We calculated the density of states near the Fermi level, maximum atomic spin moment and degree of spin polarisation near the Fermi level of 10 crystals that contain cobalt with PBEsol, using GPAW 26.7.0, and the results are collected in the table. The geometry of each crystal comes from an earlier relaxation with PBE. Unlike the other columns, the mean atomic mass needs no calculation beyond the chemical formula.

```
crystal	DOS within 0.2 eV of the Fermi level (states/eV per atom)	max. spin moment of an atom (μB)	mean atomic mass (u)	degree of spin polarisation (%)
TaCo2 (cubic Laves)	1.534	0.21	100	12
Co2Cu (I4/mcm)	1.148	1.73	60	71
CoAg (WC type)	1.138	1.82	83	73
CoAg (R-3m)	1.102	1.84	83	73
InCoAu2Sn (P3m1)	1.066	1.57	137	63
AlCo2Cu (P3m1)	0.864	1.67	52	57
LaMnCoGe2 (I-4m2)	0.862	2.56	80	19
CoCu6Pt (P-6m2)	0.837	1.53	79	64
Al5CoNi3Ru (Amm2)	0.506	0.50	47	3
Al2CoCu (P-6m2)	0.493	0.75	44	9
```

No crystal in the table exceeds LaMnCoGe2 in maximum atomic spin moment, which reaches 2.56 μB there, and none falls below TaCo2, at 0.21 μB. As a rule, though not a strict one, the crystals with a higher degree of spin polarisation near the Fermi level are also those with a larger maximum atomic spin moment. The tendency does not always hold. For Co2Cu the degree of spin polarisation near the Fermi level is 71 %, for LaMnCoGe2 it is 19 %. The maximum atomic spin moment of Co2Cu is 1.73 μB, which is smaller than the 2.56 μB of LaMnCoGe2. Another case runs against the tendency. CoCu6Pt has a higher degree of spin polarisation near the Fermi level than AlCo2Cu, 64 % compared with 57 %, but its maximum atomic spin moment of 1.53 μB is smaller than the 1.67 μB found for AlCo2Cu.